# Computed defect formation energy and maximum shift of a host atom of point defects in crystals that contain titanium

Calculations with PBEsol in the unnamed plane-wave code supplied the defect formation energy and maximum shift of a host atom of the 19 point defects in crystals that contain titanium shown in the table.

| crystal | crystal structure | defect | defect formation energy (eV) | max. shift of a host atom (Å) |
|---|---|---|---|---|
| ZrHf2TiO8 | Pm | O vacancy (next to 1 Hf and 2 Zr), cell of 23 atoms | 5.83 | 0.11 |
| TiSiC2 | R3m | Si-on-C antisite (next to 1 Si and 3 Ti), −1% biaxial strain in the (0001) plane, cell of 64 atoms | 3.08 | 0.40 |
| ZrTi3Si4 | Pm | Zr-on-Ti antisite (site 2 of 3), cell of 32 atoms | −0.08 | 0.07 |
| HfTiSi3Ge | C2 | B interstitial, cell of 37 atoms | 0.64 | 0.31 |
| Ti | fcc | Ti interstitial, cell of 37 atoms | 2.65 | 0.37 |
| Ti6CN5 | C2/m | C interstitial, cell of 25 atoms | 6.11 | 0.60 |
| TiC | zinc blende | C interstitial, cell of 55 atoms | 0.65 | 0.57 |
| TiAl6Mo | C2/m | Al vacancy (next to 8 Al, 3 Mo and 1 Ti), cell of 23 atoms | 2.09 | 0.22 |
| ZrTi3O8 | Pm | O vacancy (site 2 of 8), cell of 23 atoms | 6.20 | 0.41 |
| Ti2CN | Pmmn | C vacancy, cell of 31 atoms | 0.89 | 0.12 |
| Ti7WC4 | R3m | C vacancy (next to 5 Ti and 1 W), cell of 23 atoms | 2.80 | 0.11 |
| Sr2TiO4 | Immm | O vacancy (site 3 of 3), −0.75% biaxial strain in the (100) plane, cell of 34 atoms | 5.77 | 0.14 |
| Ba3Ti2SnO9 | Cmm2 | O vacancy (next to 1 Sn and 1 Ti), cell of 29 atoms | 4.07 | 0.27 |
| Ba2TiSnO6 | Amm2 | O vacancy (next to 1 Sn and 1 Ti), cell of 29 atoms | 4.23 | 0.38 |
| KLaTi2O6 | Amm2 | K vacancy, cell of 39 atoms | 4.19 | 0.07 |
| Sr2ZrTiO6 | I4/m | Sr vacancy, cell of 39 atoms | 8.83 | 0.24 |
| Ti3PbO8 | Cmmm | O vacancy (next to 1 O, 1 Pb and 2 Ti), cell of 23 atoms | 1.24 | 0.84 |
| Ti3PtSi4 | Pm | Ti interstitial, cell of 33 atoms | 1.13 | 2.14 |
| TiPd5Si | P4/mmm | Ti-on-Pd antisite (12-fold site), cell of 28 atoms | 1.12 | 0.06 |

No consistent trend connects the defect formation energy with the maximum shift of a host atom in this table.

Defect energies are stated for neutral defects, with atoms exchanged against the pure elements.